Comparing volume per atom and density across crystals that contain tellurium

The table gives calculated volume per atom and density for 9 crystals that contain tellurium. The calculations were done in VASP 6.6.1 at the AM05 level.

| crystal | volume per atom (Å³) | density (g/cm³) |
|---|---|---|
| ZnCu2GeTe4 (I-4) | 26.825 | 6.001 |
| Hg4TeSe2S (Pm) | 29.790 | 7.804 |
| MgTe (zinc blende) | 33.812 | 3.730 |
| Cd4TeSe3 (Pmm2) | 30.051 | 5.624 |
| Ga2Te5 (I4/m) | 31.259 | 5.900 |
| CdTe (NiAs type) | 27.581 | 7.225 |
| Rb2NiTe2 (Immm) | 33.629 | 4.788 |
| CoPd3Te2S2 (P3m1) | 17.471 | 8.287 |
| ZnCu2SiTe4 (I-42m) | 26.222 | 5.786 |

The highest density we found belongs to CoPd3Te2S2, at 8.287 g/cm³. The lowest belongs to MgTe, at 3.730 g/cm³. Crystals with a higher density mostly have a smaller volume per atom.

One case that goes against this is Hg4TeSe2S compared with ZnCu2SiTe4. With a density of 7.804 g/cm³ against 5.786 g/cm³, Hg4TeSe2S has the higher density, but its volume per atom of 29.790 Å³ is larger than the 26.222 Å³ of ZnCu2SiTe4. Why is Hg4TeSe2S denser than ZnCu2SiTe4 when its atoms have more room? Its mean atomic mass of 140.0 u is larger than the 91.4 u of ZnCu2SiTe4, and that is enough to outweigh the larger volume per atom.